The following table gives calculated density, mean nearest-neighbour distance and bulk modulus for 7 crystals with the cubic Laves structure. The calculations used PBEsol as implemented in VASP 6.6.1.

| crystal | density (g/cm³) | mean nearest-neighbour distance (Å) | bulk modulus (GPa) |
|---|---|---|---|
| BaAl2 | 4.30 | 3.1383 | 46.8 |
| ZrAl2 | 4.63 | 2.7922 | 119.9 |
| CaGa2 | 4.98 | 2.9255 | 56.0 |
| RbSb2 | 5.62 | 3.4381 | 35.6 |
| ScFe2 | 6.50 | 2.5576 | 155.2 |
| TiMo2 | 8.05 | 2.7445 | 207.9 |
| LaIr2 | 15.59 | 2.8566 | 196.3 |

- Of all entries, the largest mean nearest-neighbour distance belongs to RbSb2 (3.4381 Å) and the smallest mean nearest-neighbour distance to ScFe2 (2.5576 Å).
- Crystals with a larger mean nearest-neighbour distance generally have a lower bulk modulus.
- One departure from the trend concerns TiMo2 and ScFe2. The mean nearest-neighbour distance is 2.7445 Å for TiMo2 and 2.5576 Å for ScFe2, while the bulk modulus is 207.9 GPa and 155.2 GPa respectively, so the bulk modulus of TiMo2 is higher.